Minimum direct gap, elastic constant C11 and Young's modulus calculated for crystals of three elements

The table below gives the minimum direct gap, elastic constant C11 and Young's modulus of 7 crystals of three elements. All values were obtained from HSE06 calculations carried out in VASP.

```
crystal                minimum direct gap (eV)  C11 (GPa)  Young's modulus (GPa)
ScCuSe2 (R-3m)                            2.73       70.7                     32
AlCuSe2 (I-42d)                           2.30       97.5                     79
MgSiAs2 (I-42d)                           1.84      107.6                     84
NaBeBi (P6_3/mmc)                         1.29      113.7                     55
CdGeP2 (I-42d)                            1.71      114.3                    102
TiIrSb (half-Heusler)                     2.60      267.6                    202
NbRuP (half-Heusler)                      2.48      312.3                    227
```

For the crystals in the table, the elastic constant C11 and the minimum direct gap appear to be unrelated.